**Band gap and volume per atom in a set of crystals of space group P-1**

For 8 crystals of space group P-1, I computed the band gap and volume per atom with VASP at the r2SCAN level, and the results are collected in the following table.

<table>
<tr><th>crystal</th><th>band gap (eV)</th><th>volume per atom (Å³)</th></tr>
<tr><td>Li4V2WMoO8</td><td>0.0</td><td>8.6</td></tr>
<tr><td>BaFe2P2O8</td><td>0.3</td><td>12.3</td></tr>
<tr><td>Ba4ZrHf3S12</td><td>1.5</td><td>24.7</td></tr>
<tr><td>Ca4HfN4</td><td>1.6</td><td>16.9</td></tr>
<tr><td>SrC2</td><td>2.1</td><td>19.1</td></tr>
<tr><td>K4PbO4</td><td>2.2</td><td>20.9</td></tr>
<tr><td>Zn2AsHO5</td><td>3.1</td><td>11.6</td></tr>
<tr><td>Na4Ta3SbO12</td><td>3.3</td><td>11.6</td></tr>
</table>

Across this set, the band gap gives no reliable indication of the volume per atom. The band gap ranges from 0.0 eV for Li4V2WMoO8 to 3.3 eV for Na4Ta3SbO12.